## Maximum shift of a host atom, outward shift of the neighbours and defect formation energy of point defects in crystals that contain hafnium

For 10 point defects in crystals that contain hafnium, the maximum shift of a host atom, outward shift of the neighbours and defect formation energy were calculated with PET-OMat-S in UPET. The results are listed in the table below.

| crystal | crystal structure | defect | max. shift of a host atom (Å) | mean outward shift of neighbours (Å) | defect formation energy (eV) |
|---|---|---|---|---|---|
| HfTiN2 | P4/mmm | N vacancy (next to 2 Hf and 4 Ti), cell of 31 atoms | 0.1 | 0.097 | 2.938 |
| Ba3Hf2SnO9 | P-3m1 | Hf-on-Ba antisite (site 1 of 2), cell of 30 atoms | 1.4 | -0.004 | 1.471 |
| Hf2Ta3Nb3C8 | Cm | C vacancy (site 5 of 8), cell of 31 atoms | 0.1 | 0.061 | 0.774 |
| Cs2HfI6 | Fm-3m | Hf vacancy, cell of 35 atoms | 1.8 | -0.038 | 6.811 |
| HfP | P6_3/mmc | P-on-Hf antisite, cell of 32 atoms | 0.1 | -0.038 | 6.404 |
| ZrHf2TiN4 | R3m | Hf vacancy (site 1 of 2), cell of 31 atoms | 0.1 | 0.086 | 2.344 |
| HfZn2 | cubic Laves | Hf vacancy, cell of 23 atoms | 0.2 | -0.008 | 2.066 |
| HfTiN | Pmn2_1 | Hf vacancy, cell of 23 atoms | 0.2 | 0.080 | 3.468 |
| Hf2Cu | I4/mmm | Hf-on-Cu antisite, −1% biaxial strain in the (001) plane, cell of 27 atoms | 0.0 | 0.025 | 2.375 |
| ZrHf2TiO8 | P-42m | Ti-on-Hf antisite, cell of 24 atoms | 0.2 | -0.006 | 2.132 |

No crystal in the table exceeds the defect formation energy of the Hf vacancy in Cs2HfI6, which is 6.811 eV, and none falls below that of the C vacancy in Hf2Ta3Nb3C8, which is 0.774 eV. Sorted by outward shift of the neighbours, the crystals show no systematic order in defect formation energy.